The elastic constant C11, elastic constant C44 and net spin moment per atom of crystals that contain caesium

Calculations with PBE in the unnamed code supplied the elastic constant C11, elastic constant C44 and net spin moment per atom for the 8 crystals that contain caesium listed here.

```
crystal             C11 (GPa)  C44 (GPa)  net moment per atom (μB)
Cs4PtRhF12 (P-3m1)       34.0        4.8                     0.056
Cs2MoCl6 (Fm-3m)         11.4        4.8                     0.222
Cs2ZnMoF6 (Fm-3m)        19.4        0.1                     0.200
Cs2NaMoF6 (Fm-3m)        51.6       19.0                     0.300
Cs4PtIrF12 (P-3m1)       33.4        4.9                     0.056
Cs4PtRuF12 (P-3m1)       23.1        3.3                     0.111
Cs2TlMoF6 (Fm-3m)        59.1        6.0                     0.300
CsNiCl3 (P6_3/mmc)       23.8        3.3                     0.400
```

Read row by row, the table suggests that the elastic constant C11 mostly follows the elastic constant C44 upward. The tendency does not hold everywhere. For Cs2MoCl6, the elastic constant C44 is 4.8 GPa, above the 3.3 GPa of Cs4PtRuF12, but the elastic constant C11 of Cs2MoCl6, 11.4 GPa, is lower than that of Cs4PtRuF12, 23.1 GPa.